The table covers 6 calcium-doped crystals. Each row gives the maximum gap near the Fermi level and maximum atomic spin moment as calculated with HSE06 in the unnamed plane-wave code. All geometries come from an earlier relaxation with r2SCAN.

| crystal | crystal structure | defect | max. gap near the Fermi level (eV) | max. spin moment of an atom (μB) |
|---|---|---|---|---|
| La2MgMnO6 | R-3 | Ca-doped, cell of 40 atoms | 3.71 | 2.72 |
| YTaO4 | C2/c | Ca-doped, cell of 24 atoms | 5.16 | 0.28 |
| Sr2NiTeO6 | I4/m | Ca-doped, cell of 50 atoms | 3.71 | 1.73 |
| LaY3O6 | P3m1 | Ca-doped, cell of 40 atoms | 5.02 | 0.42 |
| ScTaO4 | P2/c | Ca-doped, cell of 24 atoms | 5.00 | 0.33 |
| ZrO2 | P2_1/c | Ca-doped, cell of 24 atoms | 3.35 | 0.69 |

- Ca-doped La2MgMnO6 has the largest maximum atomic spin moment in the table at 2.72 μB, and Ca-doped YTaO4 the smallest maximum atomic spin moment at 0.28 μB.
- There is a tendency for the maximum atomic spin moment to be smaller where the maximum gap near the Fermi level is larger.
- An exception to this is Ca-doped La2MgMnO6 compared with Ca-doped ZrO2. Its maximum gap near the Fermi level is larger (3.71 eV against 3.35 eV), and still its maximum atomic spin moment (2.72 μB) is larger than that of Ca-doped ZrO2 (0.69 μB).